For 11 crystals of space group P-6m2 that contain sulfur I ran rev-vdW-DF2 calculations in Quantum ESPRESSO 7.5 to get the volume per atom and density. The values are in the table. Mean atomic masses follow from the formulas alone.

\begin{tabular}{lrrr}
\hline
crystal & mean atomic mass (u) & volume per atom (Å³) & density (g/cm³) \\
\hline
Re2SeS3 & 91 & 18.00 & 8.42 \\
HfWTe2S2 & 114 & 23.50 & 8.03 \\
HfMoTe2S2 & 99 & 22.16 & 7.41 \\
Ta3ReS8 & 82 & 18.99 & 7.18 \\
Mo2Te3S & 101 & 23.49 & 7.15 \\
NbW3S8 & 75 & 18.28 & 6.82 \\
MoSnTe2S2 & 89 & 23.77 & 6.22 \\
HfWMo2S8 & 68 & 18.80 & 5.97 \\
TiReMo2S8 & 57 & 18.10 & 5.22 \\
ZnCdSeS & 72 & 26.20 & 4.58 \\
Zr2SeS3 & 60 & 23.08 & 4.29 \\
\hline
\end{tabular}

Where the mean atomic mass is higher, the density is usually higher too. The rule is not strict. I note Mo2Te3S as an exception. Against Re2SeS3, it has the higher mean atomic mass (101 u against 91 u), while its density is lower (7.15 g/cm³ against 8.42 g/cm³). Why is Mo2Te3S less dense than Re2SeS3 despite the heavier atoms? Its volume per atom is larger: 23.49 Å³ compared with 18.00 Å³. That accounts for it.